For 7 crystals that contain manganese, the elastic constant C33, elastic constant C12, shear modulus and maximum zone-centre phonon frequency without LO shift given below were calculated with SevenNet-0 using SevenNet.

```
crystal            C33 (GPa)  C12 (GPa)  shear modulus (GPa)  max. phonon at Γ, no LO shift (cm⁻¹)
Mn3CdTe4 (P-3m1)          42       26.8                 7.78                                135.04
MnFePt6 (P4/mmm)         273      190.6                44.87                                173.91
Mn2FeSnC (P4/mmm)        345      137.8                50.66                                476.37
MnFe2Pt (P3m1)           322      135.1                51.46                                274.29
TaMnMoP3 (R3)            359      117.0                54.86                                336.44
Mn2FeNi9 (P4/mmm)        230      146.0                59.87                                289.94
Mn2FeCo9 (P4/mmm)        181      112.2                62.18                                224.77
```

Where the elastic constant C33 is higher, the maximum zone-centre phonon frequency without LO shift is usually higher too. Take MnFePt6 and Mn2FeNi9. The elastic constant C33 of MnFePt6 is higher, 273 GPa against 230 GPa, but its maximum zone-centre phonon frequency without LO shift, 173.91 cm⁻¹, is lower than that of Mn2FeNi9, 289.94 cm⁻¹.